This table gives calculated values of the change in volume per atom and distance to the site's neighbours for 10 point defects in crystals that contain copper. All calculations were carried out with r2SCAN in VASP.

\begin{tabular}{lrrrr}
\hline
crystal & crystal structure & defect & change in volume (\%) & mean distance to neighbours (Å) \\
\hline
Ti2GaCuO6 & R3 & Co-doped, cell of 40 atoms & -0.213 & 2.1053 \\
CuPN2 & I-42d & Ge-doped, cell of 32 atoms & 6.029 & 2.1643 \\
AlCuO2 & P6\_3/mmc & 12.5\% Pb & 8.154 & 2.1973 \\
VCu3Se4 & P-43m & 6.25\% As & 0.025 & 2.3652 \\
InCuTeS & R3m & Ni-doped, cell of 28 atoms & -0.709 & 2.3821 \\
Cu2ZnSnS4 & I-42m & 25\% Mn & 4.232 & 2.3963 \\
NiCu2 & fluorite & Al-doped, cell of 24 atoms & 1.747 & 2.4134 \\
Al2CuPt & P4mm & Ni-doped, cell of 32 atoms & -1.132 & 2.6500 \\
ScCuTeS & Pmm2 & Pb-doped, cell of 32 atoms & 3.873 & 2.6886 \\
CuAg & P4/nmm & 12.5\% Cd & 3.834 & 2.7859 \\
\hline
\end{tabular}

The largest change in volume per atom here is that of AlCuO2 with 12.5% Pb, 8.154 %, and the smallest is found for Ni-doped Al2CuPt, -1.132 %. No clear trend links the change in volume per atom to the distance to the site's neighbours in these results.